We calculated the exciton binding energy and refractive index at 589 nm with excitons of 10 crystals that contain oxygen with HSE06+BSE, using VASP. The results are listed below. These calculations start from structures relaxed with PBEsol. Unlike the other columns, the mean atomic mass is fixed by the formula alone.

| crystal | structure | binding energy of the lowest direct exciton (eV) | mean atomic mass (u) | refractive index at 589 nm, with excitons |
|---|---|---|---|---|
| HfSnO4 | P2_1/m | 0.90 | 60.20 | 1.837 |
| ZrHfO4 | P2_1/m | 0.97 | 55.62 | 1.856 |
| KLiTa2O6 | R3 | 0.61 | 50.39 | 2.231 |
| HfTiO4 | P2_1/m | 1.19 | 48.39 | 1.978 |
| BaTiO3 | Amm2 | 0.39 | 46.64 | 2.451 |
| SrTiO3 | R3c | 0.49 | 36.70 | 2.473 |
| MgHfAl2O6 | R3 | 0.76 | 35.28 | 1.974 |
| Mg2GeO4 | I-42d | 0.76 | 26.46 | 1.746 |
| SiO2 | P3_221 | 1.32 | 20.03 | 1.587 |
| SiO2 | P4_12_12 | 1.38 | 20.03 | 1.524 |

Of all entries, SiO2 (P4_12_12) has the largest exciton binding energy (1.38 eV) and BaTiO3 the smallest exciton binding energy (0.39 eV). The refractive index at 589 nm with excitons and the exciton binding energy tend to move in opposite directions: a higher refractive index at 589 nm with excitons usually comes with a smaller exciton binding energy. HfTiO4 and Mg2GeO4 run counter to this tendency. The refractive index at 589 nm with excitons of HfTiO4 (1.978) exceeds that of Mg2GeO4 (1.746), whereas the exciton binding energy of HfTiO4 (1.19 eV) is larger than that of Mg2GeO4 (0.76 eV).